### Calculated maximum shift of a host atom and gap between filled and empty levels of yttrium vacancies

We look at 7 yttrium vacancies. The table gives their maximum shift of a host atom and gap between filled and empty levels. The values were calculated in the unnamed plane-wave code with r2SCAN+rVV10.

```
crystal   crystal structure                                     defect  max. shift of a host atom (Å)  gap between filled and empty levels (eV)
Y2ScAlO6                 R3  Y vacancy (site 2 of 2), cell of 39 atoms                            0.3                                      0.02
LaY3O6                 P3m1  Y vacancy (site 2 of 3), cell of 29 atoms                            0.6                                      0.18
Y2Mn2O7               Fd-3m                Y vacancy, cell of 43 atoms                            0.2                                      0.07
YNbO4                  C2/c                Y vacancy, cell of 23 atoms                            0.4                                      0.47
YPtBi          half-Heusler                Y vacancy, cell of 23 atoms                            0.1                                      0.00
Y2CS                   R-3m                Y vacancy, cell of 27 atoms                            0.2                                      0.00
YTaO4                  P2/c                Y vacancy, cell of 23 atoms                            0.3                                      0.67
```

Crystals with a larger maximum shift of a host atom mostly have a larger gap between filled and empty levels as well. Compare the Y vacancy in LaY3O6 and the Y vacancy in YTaO4. The maximum shift of a host atom is larger for the Y vacancy in LaY3O6, 0.6 Å against 0.3 Å. Still, the gap between filled and empty levels of the Y vacancy in LaY3O6 is smaller, 0.18 eV against 0.67 eV.